Calculated values of gap between filled and empty levels and pair interaction energy follow for 6 point defects in crystals that contain nitrogen. Method: PBEsol. Program: unnamed code.

| crystal | crystal structure | defect | gap between filled and empty levels (eV) | pair interaction energy, negative for attraction (eV) |
|---|---|---|---|---|
| NbN | I4_1md | far pair of Hf dopants, cell of 36 atoms | 0.00 | 0.0 |
| MgGeN2 | R-3m | middle pair of C dopants, cell of 28 atoms | 0.00 | −0.4 |
| Si2N2O | Cmc2_1 | far pair of Nb dopants, cell of 40 atoms | 0.25 | −0.4 |
| Y2Sc2InN5 | R3m | far pair of Si dopants, cell of 30 atoms | 0.00 | −0.8 |
| GaN | zinc blende | middle pair of Se dopants, cell of 32 atoms | 1.17 | −1.3 |
| MgCN2 | R-3m | middle pair of Ge dopants, cell of 64 atoms | 1.23 | −2.4 |

Sorting by pair interaction energy roughly reverses the order by gap between filled and empty levels. A higher pair interaction energy mostly means a smaller gap between filled and empty levels. An exception: Si2N2O (far pair of Nb dopants) has a higher pair interaction energy than Y2Sc2InN5 (far pair of Si dopants) (−0.4 eV, −0.8 eV), but a larger gap between filled and empty levels (0.25 eV, 0.00 eV).